Calculated values of c-axis Drude plasma energy, minimum optical phonon frequency, basal-plane product of resistivity and mean free path and volume per atom for crystals that contain indium

Calculations with PBEsol in VASP 6.6.1 were made for 6 crystals that contain indium, and the c-axis Drude plasma energy, minimum optical phonon frequency, basal-plane product of resistivity and mean free path and volume per atom obtained from them are listed below.

| crystal | structure | c-axis Drude plasma energy (eV) | min. optical phonon at Γ (cm⁻¹) | basal-plane product of resistivity and mean free path (×10⁻¹⁶ Ω m²) | volume per atom (Å³) |
|---|---|---|---|---|---|
| InCuAg2 | P4/mmm | 8.275 | 80.0 | 8.33 | 16.442 |
| LiInPt2 | P4/mmm | 7.838 | 97.8 | 11.35 | 15.251 |
| In2CuAg | P-6m2 | 7.605 | 53.8 | 8.85 | 18.652 |
| GaInP2 | R-3m | 7.069 | 113.1 | 8.38 | 18.362 |
| InAuPtSn | P3m1 | 4.980 | 72.6 | 8.21 | 20.976 |
| In3NiPd | P3m1 | 4.488 | 96.1 | 12.96 | 18.519 |

As a tendency, the minimum optical phonon frequency decreased across the table as the volume per atom increased. This did not hold for GaInP2 and InCuAg2. The volume per atom of GaInP2 was larger (18.362 Å³ against 16.442 Å³), while its minimum optical phonon frequency was higher (113.1 cm⁻¹ against 80.0 cm⁻¹). Of all the crystals listed, GaInP2 had the highest minimum optical phonon frequency and In2CuAg the lowest. The crystals In2CuAg and In3NiPd had nearly the same volume per atom, 18.652 Å³ and 18.519 Å³, but clearly different values of the minimum optical phonon frequency: 53.8 cm⁻¹ and 96.1 cm⁻¹.